Crystals of space group Pm compared by band gap and mean nearest-neighbour distance

This entry collects calculated values of the band gap and mean nearest-neighbour distance for 17 crystals of space group Pm. All calculations were carried out in Quantum ESPRESSO 7.5 at the PBEsol level.

```
crystal       band gap (eV)  mean nearest-neighbour distance (Å)
Sc3Al3Ga2N8           2.799                                1.935
CsRb3As4O8            3.740                                2.045
AlIn7AsN7             0.000                                2.117
Al2GaInS6             1.407                                2.258
Zr2SiN4               1.931                                1.888
Ni3WSi3Ge             0.000                                2.346
TaVO5                 0.829                                1.817
ScAl2InN4             2.242                                1.944
Al2Ga3InN6            1.444                                1.925
SiC2N4                2.388                                1.502
GaIn7Sb2As6           0.000                                2.618
Ni4Si3Ge              0.000                                2.278
YScAl2N4              2.316                                1.953
AlGaIn2SbAs3          0.000                                2.535
Si3Ge3Sb8             0.000                                2.648
ZrPt4MoSi6            0.000                                2.453
Al2GaInSe6            0.759                                2.398
```

For the subset of 3 crystals that contain scandium, the average band gap amounts to 2.452 eV, whereas the other crystals give an average of 0.893 eV. The mean nearest-neighbour distance and the band gap tend to move in opposite directions: where the mean nearest-neighbour distance is larger, the band gap is mostly smaller. An exception is CsRb3As4O8 compared with TaVO5: its mean nearest-neighbour distance is larger, 2.045 Å against 1.817 Å, yet its band gap, 3.740 eV, is larger than the 0.829 eV of TaVO5.